The table lists the substitution energy and distance to the site's neighbours of 12 zirconium-doped crystals. All values were calculated with PET-OMat-S in UPET.

| crystal | crystal structure | defect | substitution energy (eV) | mean distance to neighbours (Å) |
|---|---|---|---|---|
| Ti | P6/mmm | Zr-doped, cell of 36 atoms | 0.242 | 3.021 |
| GaN | wurtzite | Zr-doped, cell of 36 atoms | −1.301 | 2.069 |
| YN | rock salt | Zr-doped, cell of 54 atoms | −0.528 | 2.328 |
| YScInN3 | P3m1 | Zr-doped, cell of 24 atoms | 0.232 | 2.287 |
| HfTaNbC3 | P-3m1 | Zr-doped, cell of 36 atoms | 0.209 | 2.313 |
| HfNb2CN2 | P-3m1 | Zr-doped, cell of 24 atoms | 0.104 | 2.266 |
| HfTi2CN2 | P3m1 | Zr-doped, cell of 24 atoms | 0.218 | 2.267 |
| Ti5Nb | P6/mmm | Zr-doped, cell of 36 atoms | 0.220 | 3.041 |
| Ti2CoNiSi8 | Cmmm | Zr-doped, cell of 24 atoms | −0.042 | 2.730 |
| Hf2TiNbN4 | P2/m | Zr-doped, cell of 32 atoms | 0.156 | 2.233 |
| HfTi3CN3 | R3m | Zr-doped, cell of 32 atoms | 0.168 | 2.241 |
| LiTaO3 | R3c | Zr-doped, cell of 40 atoms | 0.573 | 2.090 |

Between distance to the site's neighbours and substitution energy, no clear connection appears in this table. Of all entries, the substitution energy of Zr-doped LiTaO3 is highest (0.573 eV). That of Zr-doped GaN is lowest (−1.301 eV). Neutral defects are considered. The energies are for atoms exchanged with the pure elements.